### Calculated effective electron mass, minimum direct gap and effective hole mass for crystals of three elements

This table holds calculated effective electron mass, minimum direct gap and effective hole mass for 9 crystals of three elements. The method was GLLB-SC, and the program GPAW. Structural relaxation had been carried out earlier with r2SCAN+D3(BJ), not with the method of these calculations.

```
crystal          electron mass (mₑ)  minimum direct gap (eV)  hole mass (mₑ)
Bi3SbTe6 (Pm)                  0.13                    0.798             0.2
Ga3InSe4 (Cm)                  0.14                    1.425             0.3
In4SeS3 (P-3m1)                0.17                    1.586             0.3
Ga4Se3S (Cm)                   0.19                    2.007             0.4
ZnPS3 (C2/m)                   0.32                    3.809             0.7
SnSeS (P3m1)                   0.39                    2.283             0.8
BiSBr (Pnma)                   0.49                    3.517             0.9
HgPbSe2 (R3m)                  0.28                    1.164             1.1
CaH2O2 (P-3m1)                 0.56                    8.324             1.7
```

The largest effective electron mass in the table is that of CaH2O2, at 0.56 mₑ, and the smallest is that of Bi3SbTe6, at 0.13 mₑ. A larger effective electron mass mostly goes together with a larger effective hole mass in this table. Against the tendency, SnSeS shows a larger effective electron mass than HgPbSe2 (0.39 mₑ against 0.28 mₑ) together with a smaller effective hole mass (0.8 mₑ against 1.1 mₑ).